Mean nearest-neighbour distance and density of crystals that contain tin

For 11 crystals that contain tin I calculated the mean nearest-neighbour distance and density with PBEsol, using GPAW. The results are in the table below. I took the mean atomic mass straight from the formula, not from the calculations.

| crystal | structure | mean nearest-neighbour distance (Å) | density (g/cm³) | mean atomic mass (u) |
|---|---|---|---|---|
| In3CuAu2Sn6 | P3m1 | 2.8213 | 8.581 | 126.18 |
| Hf3Ge4Sn | P-43m | 2.6295 | 6.961 | 118.09 |
| SrInSn | Pnma | 3.1150 | 6.040 | 107.05 |
| Zn2SnTe2Se | P-3m1 | 2.8142 | 6.888 | 97.27 |
| Zn2GeSnAs4 | I-4 | 2.4621 | 5.445 | 77.72 |
| Ni2CuSn | P-6m2 | 2.4029 | 8.386 | 74.91 |
| Cu2HgSnS4 | I-4 | 2.3340 | 5.688 | 71.83 |
| Si6GeSn4C | P-4m2 | 2.4085 | 4.467 | 60.67 |
| Si3Sn | Imm2 | 2.4139 | 3.636 | 50.74 |
| ZrSnO4 | Pmmn | 2.0417 | 6.755 | 45.66 |
| Si5Ge2SnC4 | Cm | 2.0151 | 4.398 | 37.70 |

The largest mean nearest-neighbour distance in the table belongs to SrInSn (3.1150 Å), the smallest to Si5Ge2SnC4 (2.0151 Å). Sorting by mean atomic mass puts the crystals roughly, but not exactly, in order of rising mean nearest-neighbour distance. Ni2CuSn does not fit the trend. Compared with Si3Sn, its mean atomic mass is higher (74.91 u against 50.74 u), while its mean nearest-neighbour distance is smaller (2.4029 Å against 2.4139 Å).